Listed below are the longitudinal speed of sound, transverse speed of sound and bulk modulus of 18 crystals that contain niobium, each computed at the MACE-MPA-0 level with MACE 0.3.16.

```
crystal	structure	longitudinal speed of sound (km/s)	transverse speed of sound (km/s)	bulk modulus (GPa)
Nb4CN3	Cm	8.206	4.1	354
Zr2TiNbO8	Pmmm	7.952	4.1	206
Zr4Ti2NbN7	R-3m	7.918	4.3	262
Nb2V4N3	C2/m	7.450	3.6	264
TaNb5N6	P-6	7.255	3.4	329
Ta2NbN3	Amm2	7.117	3.7	411
Zr2HfTiNbN5	Imm2	7.078	3.7	268
NbWSi2Ge2	Amm2	6.375	3.9	185
NbWMo2	Heusler	6.365	3.2	317
TaNbO4	Pmn2_1	6.309	3.0	215
TaNbP2	Cm	6.167	3.5	193
NbMo	I4_1/amd	6.103	2.8	249
Y2TaNbO8	P1	6.085	3.3	145
NbGe2	I4/mmm	5.905	3.3	159
Hf3NbN4	Pmmm	5.882	3.0	273
HfNbN	P3m1	5.383	2.7	207
Na2NbSbO6	R-3	5.117	2.8	68
NbRuPb2O6	P4/mbm	5.091	2.4	157
```

The highest longitudinal speed of sound in the set belonged to Nb4CN3, at 8.206 km/s, while NbRuPb2O6 had the lowest longitudinal speed of sound, at 5.091 km/s. When the crystals were compared pairwise, the one with the higher longitudinal speed of sound usually also had the higher transverse speed of sound.

The trend was broken by Nb2V4N3 and NbWSi2Ge2: although the longitudinal speed of sound was higher for Nb2V4N3 (7.450 km/s) than for NbWSi2Ge2 (6.375 km/s), the transverse speed of sound of Nb2V4N3 was lower, at 3.6 km/s against 3.9 km/s. Grouping the crystals showed that the 3 that contain zirconium had an average longitudinal speed of sound of 7.649 km/s, while the remaining ones had an average of 6.321 km/s.